# A table of work function and density of states near the Fermi level for films that contain aluminium

The table below lists the work function and density of states near the Fermi level of 13 films that contain aluminium, all calculated with WC in SIESTA. Before these calculations, the crystal structures were relaxed with PBE.

| crystal | crystal structure | film | work function (eV) | DOS within 0.2 eV of the Fermi level (states/eV per atom) |
|---|---|---|---|---|
| AlCuH4(100) | Cmmm | 8.8 Å | 4.2 | 0.1 |
| NbAlC2(0001) | – | 9 Å, Al at the surface | 5.0 | 0.3 |
| GaAlSb2(010) | Cm | 11.2 Å | 4.3 | 0.3 |
| AlCu(100) | C2/m | 11.0 Å | 3.9 | 0.3 |
| Al5Ni3Cu2(110) | P4/mmm | 4.1 Å | 4.5 | 0.4 |
| Al4CuRu(100) | P4/nmm | 10.3 Å | 4.2 | 0.5 |
| MnAlNiPd(110) | P4mm | 8.3 Å | 4.5 | 0.5 |
| Al5Co2(100) | C2/m | 12.6 Å | 4.2 | 0.5 |
| Ti3AlSi2(100) | – | 10 Å, Al at the surface | 3.0 | 0.7 |
| Ti2AlC(11-20) | P6_3/mmc | 7.7 Å | 2.8 | 0.8 |
| YAlNi(10-10) | P-62m | 18.1 Å | 2.5 | 0.8 |
| Al2CoCuRu2(100) | Cmmm | 8.2 Å | 4.6 | 1.1 |
| AlCo(001) | P2_13 | 6.9 Å | 4.4 | 1.2 |

For work function, the extremes are NbAlC2(0001) (5.0 eV), with the largest value, and YAlNi(10-10) (2.5 eV), with the smallest value. For these crystals, work function and density of states near the Fermi level do not follow each other in any clear way.